Table of defect formation energy, outward shift of the neighbours and maximum gap near the Fermi level for point defects in crystals that contain oxygen

The following values of defect formation energy, outward shift of the neighbours and maximum gap near the Fermi level were obtained from PBEsol calculations in the unnamed code for 12 point defects in crystals that contain oxygen.

| crystal | crystal structure | defect | defect formation energy (eV) | mean outward shift of neighbours (Å) | max. gap near the Fermi level (eV) |
|---|---|---|---|---|---|
| Nb2O5 | – | Nb vacancy (5-fold site), sheet, cell of 27 atoms | 4.627 | 0.5 | 1.658 |
| Mg2HfGeO6 | R3 | Ge vacancy, cell of 39 atoms | 10.926 | 0.3 | 3.635 |
| MgZnO2 | Cm | O vacancy (site 3 of 8), cell of 31 atoms | 4.815 | -0.1 | 1.481 |
| ZrTi3O8 | Cmmm | Zr-on-Ti antisite (site 1 of 2), cell of 24 atoms | -0.795 | 0.1 | 2.176 |
| Sc2AlInO6 | R3 | O vacancy (site 1 of 2), cell of 39 atoms | 5.612 | 0.0 | 1.933 |
| Li3Al2GaO6 | C2/m | Ga-on-Al antisite, cell of 48 atoms | 3.025 | 0.1 | 5.056 |
| InGaZnO4 | R3m | Ga-on-Zn antisite, cell of 28 atoms | -0.305 | -0.1 | 1.255 |
| HfCdO3 | R3c | O vacancy, cell of 69 atoms | 4.607 | -0.1 | 1.409 |
| SiO2 | P3_121 | O vacancy, cell of 26 atoms | 5.398 | -0.3 | 5.435 |
| Mg2ZnCdO4 | Pmm2 | O vacancy (site 1 of 4), cell of 31 atoms | 4.542 | 0.0 | 1.606 |
| SiGe3O8 | C2 | Si-on-Ge antisite (site 1 of 2), cell of 24 atoms | -3.495 | -0.1 | 4.006 |
| Na6S5O | P31m | Na vacancy (11-fold site), cell of 35 atoms | 2.034 | 0.7 | 0.893 |

The maximum gap near the Fermi level ranges from 0.893 eV for the Na vacancy in Na6S5O to 5.435 eV for the O vacancy in SiO2. Knowing the defect formation energy of a crystal in this table gives no clear indication of its maximum gap near the Fermi level. For the 3 crystals that contain zinc, the maximum gap near the Fermi level averages 1.447 eV. The other crystals average 2.911 eV.